### Crystals that contain sulfur compared by band gaps

Below are band gaps of 10 crystals that contain sulfur, calculated with PBEsol using PySCF. Geometries come from an earlier relaxation with PBE. The mean atomic mass is not a computed result, it follows from the formula.

| crystal | band gap (eV) | mean atomic mass (u) |
|---|---|---|
| TaCu3S4 (P-43m) | 1.9 | 62.5 |
| La2TeS2 (P-3m1) | 1.6 | 93.9 |
| Zn2SeS (P6_3mc) | 1.2 | 60.4 |
| Ge3SnTe2SeS (Pm) | 0.5 | 87.9 |
| PbS (rock salt) | 0.4 | 119.6 |
| ReTeS (F-43m) | 0.0 | 115.3 |
| Sn3S2 (P2_1/m) | 0.0 | 84.0 |
| NdS (rock salt) | 0.0 | 88.2 |
| Li2BiSbS4 (Pmma) | 0.0 | 59.1 |
| FeSbAsS (P4/nmm) | 0.0 | 71.1 |

In this set, the band gap shows no clear trend with the mean atomic mass. Not all of these crystals are known to be makeable, and some exist only as calculations. These results don't settle that.